For 6 crystals with the zinc-blende structure, the table gives the effective electron mass, effective hole mass and density as calculated with HSE06 in the unnamed plane-wave code.

```
crystal  electron mass (mₑ)  hole mass (mₑ)  density (g/cm³)
CdSe                    0.1             0.3              5.5
ZnSe                    0.1             0.3              5.2
ZnS                     0.2             0.4              4.1
MgSe                    0.2             0.5              3.3
SiC                     0.3             0.5              3.2
GeC                     0.3             0.3              5.9
```

As a tendency, the effective hole mass is smaller in those crystals whose density is higher. No crystal here exceeds GeC in density, and none falls below SiC.